## Computed ionisation energy, net spin moment per atom and band gap for a set of single layers

Listed below are the ionisation energy, net spin moment per atom and band gap of 6 single layers, as obtained from calculations at the HSE06 level with VASP 6.6.1. All structures were first relaxed using PBE, and the present calculations were performed on these relaxed structures.

| crystal | ionisation energy (eV) | net moment per atom (μB) | band gap (eV) |
|---|---|---|---|
| MnBi2S4 | 6.377 | 0.714 | 1.8 |
| NiI2 | 6.426 | 0.667 | 2.4 |
| Cu2ReBr6 | 6.743 | 0.333 | 1.9 |
| TiCl3 | 6.941 | 0.250 | 2.6 |
| CrBr3 | 7.625 | 0.750 | 3.0 |
| GdYBr6 | 8.450 | 0.875 | 5.4 |

In the majority of cases, the crystals of larger band gap are also those of higher ionisation energy. One departure from the trend concerns NiI2 and Cu2ReBr6. With 2.4 eV against 1.9 eV, NiI2 has the larger band gap, but its ionisation energy (6.426 eV) is lower than that of Cu2ReBr6 (6.743 eV). The mean ionisation energy is 7.606 eV for the 3 entries that contain bromine and 6.581 eV for all other entries. With an ionisation energy of 8.450 eV, GdYBr6 stands at the top of the set. MnBi2S4 stands at the bottom, with 6.377 eV.